The table below lists lattice parameter a, density and formation energy for 8 crystals with the cubic Laves structure. All values were calculated with PBE in Quantum ESPRESSO 7.5.

| crystal | a (Å) | density (g/cm³) | formation energy (eV/atom) |
|---|---|---|---|
| TaCr2 | 6.94 | 11.3 | −0.116 |
| Hf2Ta | 7.97 | 14.1 | 0.554 |
| V2Mo | 7.01 | 7.6 | 0.011 |
| Fe2Ni | 6.55 | 8.1 | 0.176 |
| BaRh2 | 7.93 | 9.1 | −0.090 |
| SrMg2 | 9.10 | 2.4 | −0.105 |
| LaRh2 | 7.70 | 10.0 | −0.675 |
| ZrZn2 | 7.38 | 7.3 | −0.285 |

Lattice parameter a and density don't seem to be related here in any clear way. The lattice parameter a ranges from 6.55 Å for Fe2Ni to 9.10 Å for SrMg2.